### Values of mean nearest-neighbour distance, work function and surface energy in a set of films that contain nickel

We calculated the mean nearest-neighbour distance, work function and surface energy of 14 films that contain nickel with LDA, using CP2K, and list them in the following table.

\begin{tabular}{lrrrrr}
\hline
crystal & crystal structure & film & mean nearest-neighbour distance (Å) & work function (eV) & surface energy (J/m²) \\
\hline
Ni2B(100) & I4/mcm & 7.4 Å & 1.982 & 4.5 & 3.389 \\
NiS(11-20) & R3m & 9.4 Å & 2.161 & 5.3 & 1.054 \\
CoNi3Si2(010) & P2\_1/m & 7.3 Å & 2.256 & 5.1 & 2.727 \\
TiNiSi2(100) & Pmmn & 7.7 Å & 2.303 & 4.8 & 1.649 \\
TlNi2S2(100) & I4/mmm & 7.4 Å & 2.350 & 4.7 & 0.688 \\
NiCu(11-20) & R-3m & 8.7 Å & 2.381 & 4.8 & 2.642 \\
AlNi(11-20) & R-3m & 6.8 Å & 2.395 & 4.4 & 2.105 \\
LaNi2Si(11-20) & R-3m & 6.0 Å & 2.402 & 3.8 & 1.784 \\
Al2Ni(100) & C2/m & 12.8 Å & 2.440 & 4.5 & 1.335 \\
NiCuSb2(10-10) & P-3m1 & 7.0 Å & 2.482 & 4.9 & 0.919 \\
NiSb(10-10) & NiAs type & 6.8 Å & 2.482 & 4.8 & 1.173 \\
Al3Ni(010) & C2/m & 5.6 Å & 2.489 & 4.4 & 1.445 \\
CoNiMo2(110) & Pmmm & 8.6 Å & 2.501 & 5.3 & 3.037 \\
MgNi(110) & CsCl type & 8.5 Å & 2.513 & 3.8 & 1.267 \\
\hline
\end{tabular}

Of all entries, Ni2B(100) has the highest surface energy, at 3.389 J/m², and TlNi2S2(100) the lowest surface energy, at 0.688 J/m². The values of mean nearest-neighbour distance scatter without a clear dependence on surface energy.